## Point defects in crystals that contain yttrium, defect formation energy and density of states near the Fermi level from calculation

The table lists the calculated defect formation energy and density of states near the Fermi level of 16 point defects in crystals that contain yttrium, obtained with PBEsol in VASP 6.6.1.

| crystal | crystal structure | defect | defect formation energy (eV) | DOS within 0.4 eV of the Fermi level (states/eV per atom) |
|---|---|---|---|---|
| YSc2N3 | P-3m1 | H interstitial, cell of 37 atoms | 0.42 | 0.07 |
| YAs | rock salt | H interstitial, cell of 33 atoms | 0.67 | 0.14 |
| YAuPb | half-Heusler | Au vacancy, cell of 23 atoms | 1.64 | 0.22 |
| YNbBe2Si2 | P-3m1 | B interstitial, +2% biaxial strain in the (0001) plane, cell of 25 atoms | 1.26 | 0.27 |
| YBi | rock salt | Y vacancy, cell of 31 atoms | 3.87 | 0.29 |
| Y2PCl3 | P4/mmm | P interstitial, cell of 25 atoms | 2.10 | 0.32 |
| YCuAs2 | P4/nmm | Y vacancy, cell of 31 atoms | 4.97 | 0.35 |
| YCI | – | Y-on-I antisite, sheet, cell of 24 atoms | 4.57 | 0.39 |
| YNi2B2C | I4/mmm | B interstitial, cell of 31 atoms | 1.42 | 0.41 |
| SrYPb6 | Fm-3m | Sr-on-Y antisite, cell of 32 atoms | -0.28 | 0.43 |
| YRu2Si2 | I4/mmm | Y-on-Ru antisite, cell of 25 atoms | 3.10 | 0.55 |
| Y2AlGaNi8 | Cmmm | Al-on-Y antisite, cell of 36 atoms | 1.73 | 0.68 |
| YHg | CsCl type | Hg interstitial, cell of 33 atoms | 3.45 | 0.84 |
| YHfFe4 | F-43m | Hf vacancy, cell of 23 atoms | 2.55 | 1.03 |
| Y2Mg | R32 | Mg-on-Y antisite (next to 6 Mg and 6 Y), cell of 24 atoms | 0.11 | 1.32 |
| YSc | WC type | Y-on-Sc antisite, −2.4% biaxial strain in the (0001) plane, cell of 36 atoms | 0.11 | 1.68 |

Of the crystals listed, the Y vacancy in YCuAs2 has the highest defect formation energy (4.97 eV) and the Sr-on-Y antisite in SrYPb6 the lowest defect formation energy (-0.28 eV). The table shows no clear relation between density of states near the Fermi level and defect formation energy. The defects are neutral, and their energies refer to atoms exchanged with the pure elements.